Table of densities for crystals of three elements

In this round I calculated densities for 8 crystals of three elements using Quantum ESPRESSO 7.5 with PBE, and I list the values here. Mean atomic masses follow from the formulas alone. They are not output of the calculations.

| crystal | structure | mean atomic mass (u) | density (g/cm³) |
|---|---|---|---|
| W3SiGe5 | Fmm2 | 104.8 | 11.51 |
| Ta3Si5Ge | Cm | 84.0 | 9.29 |
| SiGe2Pb | Pmm2 | 95.1 | 5.81 |
| TiTaAl4 | Imma | 56.1 | 5.80 |
| GaIn2Sb3 | Cmc2_1 | 110.8 | 5.40 |
| GaInAs2 | P3m1 | 83.6 | 5.21 |
| ScTiN2 | P4/mmm | 30.2 | 4.79 |
| InH2F | P4/mmm | 34.0 | 3.61 |

I see a general tendency for a higher mean atomic mass to go with a higher density. I note an exception in GaIn2Sb3 compared with Ta3Si5Ge: its mean atomic mass is higher (110.8 u versus 84.0 u), while its density is lower (5.40 g/cm³ versus 9.29 g/cm³). I find GaIn2Sb3 to be the less dense crystal despite its heavier atoms. Each atom takes up more room (34.06 Å³ for GaIn2Sb3, 15.02 Å³ for Ta3Si5Ge), and because density is the mean atomic mass divided by the volume per atom, the extra room outweighs the extra mass. I split the table: the mean density is 8.87 g/cm³ for the 3 crystals that contain germanium and 4.96 g/cm³ for the remaining ones. I compared Ta3Si5Ge and GaInAs2, whose mean atomic mass is almost the same at 84.0 u and 83.6 u. Their density, however, is clearly different, 9.29 g/cm³ for the first and 5.21 g/cm³ for the second.